Point defects in crystals that contain oxygen: change in volume per atom and distance to the site's neighbours

The table lists the change in volume per atom and distance to the site's neighbours of 11 point defects in crystals that contain oxygen. All values were calculated with PBE in Quantum ESPRESSO.

| crystal | crystal structure | defect | change in volume (%) | mean distance to neighbours (Å) |
|---|---|---|---|---|
| BaTiO3 | R3m | Rb-doped, −1.6% biaxial strain in the (0001) plane, cell of 35 atoms | −0.1 | 2.8878 |
| ZrTiPb2O6 | P4mm | 8.33% P | 10.2 | 2.5922 |
| Y2TaNbO8 | C2 | Hf-doped, cell of 24 atoms | −3.0 | 2.2431 |
| ZrHfO4 | Pc | 12.5% F | 1.4 | 2.2396 |
| Mg6ZnO7 | R-3m | 14.3% N | 1.6 | 2.2218 |
| Sr3Ti2SnO9 | P4/mmm | F-doped, cell of 30 atoms | 1.4 | 2.2043 |
| Ta2O5 | Cmmm | 20% N | 2.7 | 2.0925 |
| TiFeO3 | R3c | Ni-doped, cell of 40 atoms | −0.1 | 2.0786 |
| GaCuO2 | P6_3/mmc | 25% Zn | 0.9 | 2.0647 |
| ZrTi3O8 | C222 | V-doped, cell of 36 atoms | 0.2 | 2.0142 |
| SiO2 | C222_1 | 25% Ga | 7.4 | 1.8364 |

We find no clear link between the distance to the site's neighbours and the change in volume per atom here. The change in volume per atom is largest for ZrTiPb2O6 with 8.33% P and smallest for Hf-doped Y2TaNbO8.